### Computed band gap and ionisation energy for a set of films with (100) faces

The table lists the band gap and ionisation energy of 9 films with (100) faces, all calculated with HSE06@PBE in GPAW 26.7.0. Before these calculations, all structures were relaxed with a different method, PBEsol.

| crystal | crystal structure | film | band gap (eV) | ionisation energy (eV) |
|---|---|---|---|---|
| NaLiGa2Te4(100) | I-4 | 6.8 Å | 2.07 | 5.6 |
| ZnCl2(100) | Pna2_1 | 6.4 Å | 5.94 | 8.5 |
| TaNbO5(100) | Pmn2_1 | 9.6 Å | 4.11 | 7.4 |
| HfO2(100) | P4_2/nmc | 10.7 Å | 5.45 | 6.9 |
| Cd2PbS3(100) | Imm2 | 4.2 Å | 3.39 | 6.2 |
| Pb2SeS(100) | P4/nmm | 6.4 Å | 0.94 | 4.8 |
| NaInTeSe(100) | C2/m | 12.0 Å | 2.41 | 6.2 |
| AlGaAg2As2I2(100) | C2 | 15.3 Å | 1.12 | 5.2 |
| Sr2CN2Cl2(100) | C2/m | 14.3 Å | 4.43 | 5.4 |

The highest ionisation energy belongs to ZnCl2(100) (8.5 eV), the lowest ionisation energy to Pb2SeS(100) (4.8 eV). In general, the band gap is larger where the ionisation energy is higher, though not in every case. NaInTeSe(100) and Sr2CN2Cl2(100) go against the tendency. With 6.2 eV against 5.4 eV, the ionisation energy of NaInTeSe(100) is higher, while its band gap, 2.41 eV, is smaller than that of Sr2CN2Cl2(100), 4.43 eV.